On the maximum atomic spin moment and maximum gap near the Fermi level of point defects in crystals that contain arsenic

In this table you will find 6 point defects in crystals that contain arsenic. I computed their maximum atomic spin moment and maximum gap near the Fermi level with LDA, running VASP 6.6.1. The crystal structures had been relaxed beforehand with a different method, r2SCAN.

```
crystal	crystal structure	defect	max. spin moment of an atom (μB)	max. gap near the Fermi level (eV)
ScAsO4	I4_1/amd	16.7% Si	0.155	3.651
AlAs	wurtzite	Al vacancy, cell of 35 atoms	0.168	1.417
Al3As2P	I-4m2	Al vacancy (next to 4 As), cell of 29 atoms	0.087	1.105
BAs	zinc blende	As vacancy, cell of 31 atoms	0.082	0.797
AlGa2InAs4	P-4m2	Ti-doped, cell of 32 atoms	0.712	0.403
BeSiAs2	I-42d	As vacancy, cell of 31 atoms	0.101	0.380
```

Of the crystals in the table, ScAsO4 with 16.7% Si has the largest maximum gap near the Fermi level (3.651 eV) and the As vacancy in BeSiAs2 the smallest (0.380 eV). A plot of maximum atomic spin moment against maximum gap near the Fermi level for these crystals would show no clear trend.